### Change in volume per atom, distance to the site's neighbours and substitution energy of cobalt-doped crystals that contain rhodium from calculation

Calculated change in volume per atom, distance to the site's neighbours and substitution energy of 8 cobalt-doped crystals that contain rhodium are collected in the table. All values were obtained with PET-OMat-S in UPET.

\begin{tabular}{lrrrrr}
\hline
crystal & crystal structure & defect & change in volume (\%) & mean distance to neighbours (Å) & substitution energy (eV) \\
\hline
Rh & fcc & Co-doped, cell of 27 atoms & -0.7 & 2.6789 & 0.26 \\
AlRh & CsCl type & Co-doped, cell of 32 atoms & -0.8 & 2.5513 & 1.10 \\
Ti2Al2RhIrRu2 & I4mm & Co-doped, cell of 32 atoms & -0.7 & 2.7969 & 1.01 \\
Al4Ni3Rh & P4/mmm & Co-doped, cell of 32 atoms & -0.2 & 2.4810 & 0.16 \\
VRh & P4/mmm & Co-doped, cell of 32 atoms & -0.8 & 2.6254 & 0.55 \\
Rh3Si2 & P-3m1 & Co-doped, cell of 30 atoms & -1.0 & 2.6413 & 0.81 \\
TaAl5Rh4 & P4/mmm & Co-doped, cell of 40 atoms & -0.2 & 2.6006 & 2.35 \\
LiRh2As & Heusler & Co-doped, cell of 32 atoms & -0.9 & 2.5136 & 0.70 \\
\hline
\end{tabular}

Values of the substitution energy lie between 0.16 eV, for Co-doped Al4Ni3Rh, and 2.35 eV, for Co-doped TaAl5Rh4. Across these crystals, the distance to the site's neighbours does not follow the substitution energy in any clear way.

All defects are treated as neutral, with energies given for atoms exchanged with the pure elements.